In this example, VASP and TPSS were used to calculate the Fermi velocity and density of states near the Fermi level for 10 crystals of space group P-6m2, and the results are collected in the table below. One detail to keep in mind is that the crystal structures were relaxed with PBEsol before these calculations were made. The mean atomic mass in the table is not a calculated result. It follows directly from the chemical formula.

<table>
<tr><th>crystal</th><th>mean Fermi velocity (×10⁵ m/s)</th><th>DOS within 0.2 eV of the Fermi level (states/eV per atom)</th><th>mean atomic mass (u)</th></tr>
<tr><td>VMoN2</td><td>3.7</td><td>0.412</td><td>44</td></tr>
<tr><td>Fe2GeP</td><td>2.3</td><td>0.869</td><td>54</td></tr>
<tr><td>NbMoN2</td><td>3.9</td><td>0.474</td><td>54</td></tr>
<tr><td>Ni2GeP</td><td>5.5</td><td>0.511</td><td>55</td></tr>
<tr><td>Co2GeP</td><td>5.2</td><td>0.570</td><td>55</td></tr>
<tr><td>CoNi2Ru</td><td>2.6</td><td>1.330</td><td>69</td></tr>
<tr><td>CoNi2Pd</td><td>2.8</td><td>1.202</td><td>71</td></tr>
<tr><td>TaMoN2</td><td>3.4</td><td>0.565</td><td>76</td></tr>
<tr><td>LaGaIn</td><td>5.1</td><td>0.549</td><td>108</td></tr>
<tr><td>BaLu2Zr</td><td>2.7</td><td>1.144</td><td>145</td></tr>
</table>

The highest density of states near the Fermi level belongs to CoNi2Ru, at 1.330 states/eV per atom. At the other end sits VMoN2, whose density of states near the Fermi level of 0.412 states/eV per atom is the lowest in the table. As a general pattern, the Fermi velocity tends to be lower where the density of states near the Fermi level is higher. Some crystals may not follow it. Exceptions do occur, such as Co2GeP compared with VMoN2. With 0.570 states/eV per atom against 0.412 states/eV per atom, Co2GeP has the higher density of states near the Fermi level, but its Fermi velocity (5.2 ×10⁵ m/s) is higher than that of VMoN2 (3.7 ×10⁵ m/s).